### Table: mean nearest-neighbour distance, formation energy and density of states near the Fermi level for crystals that contain iridium

In this table you will find 8 crystals that contain iridium. I computed their mean nearest-neighbour distance, formation energy and density of states near the Fermi level with LDA, running GPAW. Unlike the other values, the mean atomic mass follows from the chemical formula and not from the calculations.

```
crystal	mean nearest-neighbour distance (Å)	mean atomic mass (u)	formation energy (eV/atom)	DOS within 0.2 eV of the Fermi level (states/eV per atom)
Al3NiRhIr (P3m1)	2.508	72.5	-0.8589	0.5
PdIrSi2 (Pmc2_1)	2.394	88.7	-0.7027	0.2
NbIr3 (Cu3Au type)	2.724	167.4	-0.6253	0.4
TiAl5Ir (P4/mmm)	2.562	53.6	-0.5455	0.4
CoIrSiGe (Pmn2_1)	2.330	88.0	-0.4793	0.7
TiAlIrW (F-43m)	2.643	112.7	-0.3515	1.0
IrMo (WC type)	2.707	144.1	-0.2199	0.8
TaAgIrMo (Pmm2)	2.747	144.2	0.0045	0.7
```

At one end of the range in formation energy stands TaAgIrMo with 0.0045 eV/atom, at the other Al3NiRhIr with -0.8589 eV/atom. Broadly, I see density of states near the Fermi level and formation energy rising and falling together here, in the sense that a higher density of states near the Fermi level tends to come with a higher formation energy. I would point to TiAlIrW and TaAgIrMo as a case that goes against this. Although TiAlIrW has the higher density of states near the Fermi level (1.0 states/eV per atom, compared with 0.7 states/eV per atom), its formation energy (-0.3515 eV/atom) is lower than that of TaAgIrMo (0.0045 eV/atom).

Calculations of this kind leave open whether each of these crystals can be made. A few exist only on paper.